The maximum atomic spin moment and maximum shift of a host atom in this table were calculated for 16 point defects in crystals that contain titanium with PBEsol. The calculations were run in the unnamed code.

| crystal | crystal structure | defect | max. spin moment of an atom (μB) | max. shift of a host atom (Å) |
|---|---|---|---|---|
| Sr2TiO4 | Immm | Sr vacancy, −0.75% biaxial strain in the (100) plane, cell of 34 atoms | 0.19 | 0.23 |
| Ba4Ti2PtO10 | Cmce | Ti vacancy, cell of 33 atoms | 0.62 | 0.55 |
| ZrTiO4 | Pmc2_1 | Ti interstitial, cell of 25 atoms | 0.63 | 0.31 |
| TiTa2NbCo8 | P3m1 | Ta vacancy (next to 12 Co, 3 Nb and 1 Ti), cell of 35 atoms | 0.65 | 0.33 |
| HfTiO4 | Pmc2_1 | Hf interstitial, cell of 25 atoms | 0.09 | 0.79 |
| Ti2CoNiO6 | R3 | Ti vacancy (site 2 of 2), cell of 39 atoms | 2.56 | 0.24 |
| Ti3Mn8Al | P3m1 | Mn vacancy (site 1 of 4), cell of 35 atoms | 1.44 | 0.07 |
| TiTeS | – | Te vacancy, sheet, cell of 35 atoms | 0.15 | 0.32 |
| BaSrTi2O6 | Pmm2 | Ti vacancy, cell of 29 atoms | 0.60 | 0.21 |
| TiNiO3 | R-3 | Ni vacancy, cell of 39 atoms | 1.35 | 0.18 |
| HfTiCo2Sb2 | R3m | Hf-on-Sb antisite (4-fold site), cell of 24 atoms | 0.09 | 0.09 |
| Mg2TiGeO6 | R3 | Ti-on-Mg antisite (site 2 of 2), cell of 40 atoms | 0.58 | 0.09 |
| BaTiO3 | P4mm | Ti vacancy, cell of 39 atoms | 0.47 | 0.23 |
| HfTi2VO8 | Pm | Hf-on-Ti antisite (site 2 of 2), cell of 24 atoms | 0.77 | 0.19 |
| HfTi2WO8 | Cmm2 | Hf-on-Ti antisite (site 1 of 2), cell of 24 atoms | 0.31 | 0.12 |
| Ti2NbAlCo8 | Pmm2 | Nb-on-Ti antisite (next to 12 Co, 2 Nb and 2 Ti), cell of 24 atoms | 0.30 | 0.02 |

No clear connection between the maximum shift of a host atom and the maximum atomic spin moment can be seen among these crystals.